**Computed substitution energy and density of states near the Fermi level for gallium-doped crystals that contain nickel**

The substitution energy and density of states near the Fermi level of 11 gallium-doped crystals that contain nickel were calculated with r2SCAN in VASP 6.6.1, and the results are collected in the following table.

```
crystal     crystal structure                      defect  substitution energy (eV)  DOS within 0.4 eV of the Fermi level (states/eV per atom)
Co2NiS4                spinel  Ga-doped, cell of 28 atoms                      -0.4                                                       0.50
Ni2Ge                P6_3/mmc  Ga-doped, cell of 36 atoms                      -0.3                                                       0.55
ZrNi4Sn                 F-43m  Ga-doped, cell of 24 atoms                      -0.3                                                       0.83
Ni2MoSi3                  R3m  Ga-doped, cell of 24 atoms                      -0.1                                                       0.45
Al3Ni                    Pmmm  Ga-doped, cell of 32 atoms                       0.1                                                       0.36
Co3NiSi8                Pm-3m  Ga-doped, cell of 24 atoms                       0.6                                                       0.30
AlNi                CsCl type  Ga-doped, cell of 32 atoms                       0.6                                                       0.44
CoNiSi2                Pmc2_1  Ga-doped, cell of 32 atoms                       0.7                                                       0.32
Co2NiSi6                P-3m1  Ga-doped, cell of 36 atoms                       0.7                                                       0.27
MnAl2Ni3               P4/mmm  Ga-doped, cell of 24 atoms                       1.9                                                       0.46
NiIr2RuSi8               Cmmm  Ga-doped, cell of 24 atoms                       2.6                                                       0.26
```

A higher substitution energy is, for most entries, accompanied by a lower density of states near the Fermi level. The trend does not hold for Ga-doped MnAl2Ni3 and Ga-doped Co3NiSi8. Although the substitution energy of Ga-doped MnAl2Ni3, 1.9 eV, is higher than that of Ga-doped Co3NiSi8, 0.6 eV, the density of states near the Fermi level of Ga-doped MnAl2Ni3 (0.46 states/eV per atom) is higher than that of Ga-doped Co3NiSi8 (0.30 states/eV per atom). The highest substitution energy in the table belongs to Ga-doped NiIr2RuSi8 (2.6 eV), the lowest substitution energy to Ga-doped Co2NiS4 (-0.4 eV).

Only neutral defects are treated, and their energies assume that atoms are exchanged with the pure elements.